Calculated ionisation energy, minimum direct gap and mean nearest-neighbour distance for films with (11-20) faces

Below you'll find the ionisation energy, minimum direct gap and mean nearest-neighbour distance of 6 films with (11-20) faces. Everything was calculated in the unnamed code at the r2SCAN level.

```json
[
  {"crystal": "Mg2ZnCdO4(11-20)", "crystal structure": "P3m1", "film": "8.3 Å", "ionisation energy (eV)": 5.7, "minimum direct gap (eV)": 1.91, "mean nearest-neighbour distance (Å)": 1.9530},
  {"crystal": "AlInSbAs(11-20)", "crystal structure": "P3m1", "film": "17.3 Å", "ionisation energy (eV)": 5.1, "minimum direct gap (eV)": 0.90, "mean nearest-neighbour distance (Å)": 2.5482},
  {"crystal": "Ga2In2AsN3(11-20)", "crystal structure": "R3m", "film": "5.3 Å", "ionisation energy (eV)": 5.1, "minimum direct gap (eV)": 0.68, "mean nearest-neighbour distance (Å)": 2.0053},
  {"crystal": "Ga4InP5(11-20)", "crystal structure": "R3m", "film": "7.8 Å", "ionisation energy (eV)": 5.6, "minimum direct gap (eV)": 1.92, "mean nearest-neighbour distance (Å)": 2.3511},
  {"crystal": "In4AsP3(11-20)", "crystal structure": "R3m", "film": "10.5 Å", "ionisation energy (eV)": 5.3, "minimum direct gap (eV)": 1.32, "mean nearest-neighbour distance (Å)": 2.5488},
  {"crystal": "Zn3HgS4(11-20)", "crystal structure": "P3m1", "film": "3.9 Å", "ionisation energy (eV)": 6.3, "minimum direct gap (eV)": 2.70, "mean nearest-neighbour distance (Å)": 2.2708}
]
```

There's a general trend here: the larger the minimum direct gap, the higher the ionisation energy, more or less. It doesn't hold for Ga4InP5(11-20) compared with Mg2ZnCdO4(11-20). Its minimum direct gap is larger (1.92 eV against 1.91 eV), yet its ionisation energy, at 5.6 eV, is lower than that of Mg2ZnCdO4(11-20), at 5.7 eV. Averaged over the 3 crystals that contain arsenic, minimum direct gap comes to 0.97 eV. For all the others it's 2.18 eV.